The table lists the lattice parameter b and lattice parameter a of 7 crystals of space group C222 that contain nickel. All values were calculated with PBEsol in SIESTA.

| crystal | b (Å) | a (Å) |
|---|---|---|
| In8CdNi | 11.123 | 6.67 |
| NiAuSn8 | 11.481 | 6.43 |
| NiPdSn8 | 11.491 | 6.37 |
| NiAgSn8 | 11.524 | 6.44 |
| CoNiSn8 | 11.566 | 6.26 |
| NiCuSn8 | 11.573 | 6.31 |
| In8NiAu | 11.651 | 6.32 |

At the top of the range in lattice parameter a stands In8CdNi, with 6.67 Å. At the bottom stands CoNiSn8, with 6.26 Å. In most cases, a larger lattice parameter a goes with a smaller lattice parameter b. Exceptions may occur. Against this tendency, the lattice parameter b of In8NiAu (11.651 Å) is larger than that of CoNiSn8 (11.566 Å), although In8NiAu has a larger lattice parameter a (6.32 Å against 6.26 Å).